# Vanadium-doped crystals: density of states near the Fermi level and substitution energy

Each row of the table is one of 15 vanadium-doped crystals, and the columns give the density of states near the Fermi level and substitution energy. These numbers were not measured but calculated, with PBEsol in VASP.

| crystal | crystal structure | defect | DOS within 0.4 eV of the Fermi level (states/eV per atom) | substitution energy (eV) |
|---|---|---|---|---|
| TaNb2N3 | P-6m2 | V-doped, cell of 24 atoms | 0.12 | 0.234 |
| Ta3Nb5N8 | Pm | V-doped, cell of 32 atoms | 0.21 | 0.340 |
| Ta3WN4 | P-6m2 | V-doped, cell of 32 atoms | 0.28 | -0.017 |
| ZrHfN2 | P-6m2 | V-doped, cell of 36 atoms | 0.28 | 2.176 |
| TaNbC2 | R-3m | V-doped, cell of 28 atoms | 0.35 | 0.537 |
| TaNb2C3 | P-3m1 | V-doped, cell of 24 atoms | 0.36 | 0.598 |
| TiMoN2 | C2/m | V-doped, cell of 32 atoms | 0.38 | -1.020 |
| ZrHfTiN3 | P3m1 | V-doped, +3% biaxial strain in the (0001) plane, cell of 24 atoms | 0.38 | 1.659 |
| TaNb2CN2 | P-6m2 | V-doped, cell of 24 atoms | 0.40 | 0.403 |
| TiN | rock salt | V-doped, cell of 32 atoms | 0.42 | 1.487 |
| ZrTi4N5 | I4/m | V-doped, cell of 40 atoms | 0.43 | 1.602 |
| Ti2NbN3 | I4/mmm | V-doped, cell of 30 atoms | 0.44 | 0.029 |
| TiSi | Cmmm | V-doped, +1.2% biaxial strain in the (100) plane, cell of 32 atoms | 0.61 | 0.558 |
| TiAu2 | I4/mmm | V-doped, cell of 27 atoms | 0.71 | 1.371 |
| MnCrAs | P4/nmm | V-doped, cell of 24 atoms | 0.93 | -0.446 |

Sorting the crystals by substitution energy does not bring any order into the density of states near the Fermi level. In this table, the two properties are not clearly related. The 3 crystals that contain zirconium have a mean substitution energy of 1.812 eV, while the rest have a mean of 0.340 eV. The crystal with the highest substitution energy is V-doped ZrHfN2 (2.176 eV), and the one with the lowest substitution energy is V-doped TiMoN2 (-1.020 eV).

The defects here are neutral, and their energies are given for atoms exchanged with the pure elements.